For 14 crystals that contain boron, the formation energy and minimum direct gap were calculated with r2SCAN+rVV10. The calculations were run in VASP, and the results are collected in the table. No calculation is needed for the mean atomic mass, which is given by the formula.

| crystal | structure | mean atomic mass (u) | formation energy (eV/atom) | minimum direct gap (eV) |
|---|---|---|---|---|
| GaB2N3 | Fmm2 | 22 | -0.98 | 4.117 |
| ScGa2BN4 | P3m1 | 31 | -0.75 | 2.644 |
| ScB2N3 | Fmm2 | 18 | -1.27 | 2.515 |
| InBN2 | Aem2 | 38 | -0.47 | 2.391 |
| ScBN2 | Pmma | 21 | -1.05 | 1.703 |
| B3SbN2 | R32 | 30 | -0.41 | 1.289 |
| GaB2PN2 | Amm2 | 25 | -0.34 | 1.276 |
| AlB2PN2 | Amm2 | 18 | -0.58 | 1.169 |
| InB2N3 | Cmcm | 30 | -0.51 | 1.066 |
| InB2PN2 | Amm2 | 33 | -0.08 | 0.869 |
| AlB5P3N3 | Amm2 | 18 | -0.20 | 0.825 |
| InBP2 | P-4m2 | 47 | -0.02 | 0.666 |
| InB3N4 | Imm2 | 25 | -0.23 | 0.659 |
| GaB2As2P | Amm2 | 45 | 0.27 | 0.633 |

For GaB2N3, a minimum direct gap of 4.117 eV is calculated, which is the largest in the table. The smallest minimum direct gap is that of GaB2As2P, 0.633 eV. Formation energy and minimum direct gap tend to run in opposite directions: where the formation energy is higher, the minimum direct gap is mostly smaller. This does not hold for every pair. GaB2N3 has a higher formation energy than ScB2N3 (-0.98 eV/atom against -1.27 eV/atom), but a larger minimum direct gap (4.117 eV against 2.515 eV). A mean minimum direct gap of 0.906 eV is found for the 6 crystals that contain phosphorus, compared with 2.048 eV for the rest. No steady trend in minimum direct gap is found down the group in the series AlB2PN2 1.169 eV, GaB2PN2 1.276 eV, InB2PN2 0.869 eV.